# Table of electron affinity and band gap for films with (110) faces

This table gives calculated electron affinity and band gap for 9 films with (110) faces. The method is PBE, and the program is GPAW with local orbitals. The geometries are those obtained by relaxing each crystal with PBEsol.

| crystal | crystal structure | film | electron affinity (eV) | band gap (eV) |
|---|---|---|---|---|
| TiS2(110) | I-42d | 7.6 Å | 5.429 | 1.13 |
| Ta2O5(110) | Cmmm | 11.1 Å | 4.329 | 2.20 |
| InCuSe2(110) | I-42d | 10.2 Å | 4.175 | 0.60 |
| CuInS2(110) | I-42d | 7.8 Å | 4.170 | 0.76 |
| ScAlIn2N4(110) | – | 9 Å, Al at the surface | 4.100 | 0.21 |
| GaCuSe2(110) | I-42d | 17.7 Å | 4.043 | 0.74 |
| CdSnAs2(110) | I-42d | 4.3 Å | 4.027 | 1.12 |
| ZnSe(110) | zinc blende | 10.0 Å | 3.743 | 1.90 |
| NaBr(110) | rock salt | 4.2 Å | 2.374 | 3.86 |

Knowing the band gap of a crystal here says little about its electron affinity. The band gap hardly separates TiS2(110) from CdSnAs2(110) (1.13 eV against 1.12 eV). Their electron affinities, 5.429 eV and 4.027 eV, differ clearly. Among the 3 crystals that contain indium, the mean band gap is 0.52 eV. The other crystals give a mean of 1.82 eV.